The table below lists the bulk modulus and volume per atom of 13 crystals of space group Pmn2_1, all calculated with PBEsol in VASP.

```
crystal    bulk modulus (GPa)  volume per atom (Å³)
Ni2SiGe                167.88                  12.5
OsSnO                   75.38                  15.5
Cd2TeS                  49.58                  29.1
GaInSe2                 34.81                  23.7
GaInAsP                 68.01                  24.0
Ru2AsP                 218.20                  14.0
K2Na2AsCl               13.41                  29.5
OsSnSe                 141.26                  19.4
ZnAlPd4                180.34                  14.1
MgZnSe2                 55.51                  24.3
RuSO                   219.19                  11.9
Ag3PSe4                 47.57                  23.3
AlHO2                  178.84                   7.0
```

A larger volume per atom generally goes with a lower bulk modulus here, although individual crystals may not follow it. The rule does not hold for every pair. Cd2TeS has a larger volume per atom than GaInSe2 (29.1 Å³ against 23.7 Å³), yet a higher bulk modulus (49.58 GPa against 34.81 GPa). K2Na2AsCl has the lowest bulk modulus in the set, 13.41 GPa, while that of RuSO is the highest, at 219.19 GPa.